The table lists 9 point defects in crystals that contain silicon. For each one it gives the outward shift of the neighbours, gap between filled and empty levels and defect formation energy. All values were calculated with PBE in Quantum ESPRESSO.

| crystal | crystal structure | defect | mean outward shift of neighbours (Å) | gap between filled and empty levels (eV) | defect formation energy (eV) |
|---|---|---|---|---|---|
| Si3N4 | P31c | N vacancy (site 3 of 4), cell of 27 atoms | −0.08 | 0.0 | 5.16 |
| CoSi | P2_13 | Co vacancy, cell of 31 atoms | −0.04 | 0.0 | 1.41 |
| SiC | wurtzite | Si-on-C antisite, cell of 36 atoms | 0.25 | 1.6 | 4.80 |
| Al2SiO5 | Pnma | Al vacancy (4-fold site), cell of 31 atoms | 0.11 | 0.3 | 12.33 |
| Mg4SiGeO8 | P3m1 | Si-on-Mg antisite (site 1 of 2), cell of 28 atoms | 0.12 | 1.1 | 5.09 |
| W2MoSi6 | C222 | Si-on-Mo antisite, cell of 36 atoms | −0.01 | 0.0 | 4.66 |
| ZrSiC2 | P3m1 | Zr vacancy (site 2 of 3), cell of 35 atoms | 0.10 | 0.0 | 7.46 |
| HfTiSi2O8 | I-4m2 | Ti-on-Si antisite (site 2 of 2), cell of 36 atoms | 0.14 | 2.5 | 0.51 |
| Mg4SiGe | P4/mmm | Ge-on-Si antisite, cell of 24 atoms | 0.01 | 0.1 | −0.34 |

The Si-on-C antisite in SiC has the largest outward shift of the neighbours in the table, at 0.25 Å. The N vacancy in Si3N4 has the smallest, at −0.08 Å. The outward shift of the neighbours and the gap between filled and empty levels tend to rise together. Where the outward shift of the neighbours is larger, the gap between filled and empty levels is usually larger too. Not every crystal fits. The Si-on-C antisite in SiC has a larger outward shift of the neighbours than the Ti-on-Si antisite in HfTiSi2O8, 0.25 Å against 0.14 Å. Yet its gap between filled and empty levels is smaller, 1.6 eV against 2.5 eV. Two points about the defects. They are neutral, and their energies are for atoms exchanged with the pure elements.